The table below gives net spin moment per atom and formation energy for 9 crystals that contain copper, calculated with PBEsol using SIESTA 5.4.2. The mean atomic mass is included for reference. It follows from the formula and involves no calculation of the crystal.

<table>
<tr><th>crystal</th><th>structure</th><th>net moment per atom (μB)</th><th>formation energy (eV/atom)</th><th>mean atomic mass (u)</th></tr>
<tr><td>CoCu4Ru</td><td>R-3m</td><td>0.49</td><td>0.98</td><td>69</td></tr>
<tr><td>CoCu4Pt</td><td>R-3m</td><td>0.28</td><td>0.68</td><td>85</td></tr>
<tr><td>CoCuAg2</td><td>Ama2</td><td>0.37</td><td>0.33</td><td>85</td></tr>
<tr><td>LaMnCu2</td><td>P4/mmm</td><td>0.98</td><td>0.17</td><td>80</td></tr>
<tr><td>CoCu</td><td>C2/m</td><td>0.77</td><td>0.15</td><td>61</td></tr>
<tr><td>Co2Ni2Cu</td><td>Immm</td><td>0.87</td><td>0.04</td><td>60</td></tr>
<tr><td>Ti2Cu3</td><td>P4/nmm</td><td>0.06</td><td>-0.12</td><td>57</td></tr>
<tr><td>ZnCd2CuO4</td><td>P3m1</td><td>0.06</td><td>-0.93</td><td>52</td></tr>
<tr><td>Li2FeCuO4</td><td>I-4m2</td><td>0.50</td><td>-1.46</td><td>25</td></tr>
</table>

The formation energy ranges from -1.46 eV/atom for Li2FeCuO4 to 0.98 eV/atom for CoCu4Ru. As a rule, the formation energy is higher where the mean atomic mass is higher. This is a tendency, not a strict law. CoCuAg2 and CoCu4Ru go against this tendency. CoCuAg2 has the higher mean atomic mass of the two (85 u against 69 u), yet its formation energy (0.33 eV/atom) is lower than that of CoCu4Ru (0.98 eV/atom). The mean formation energy is 0.44 eV/atom among the 5 crystals that contain cobalt and -0.58 eV/atom among the others.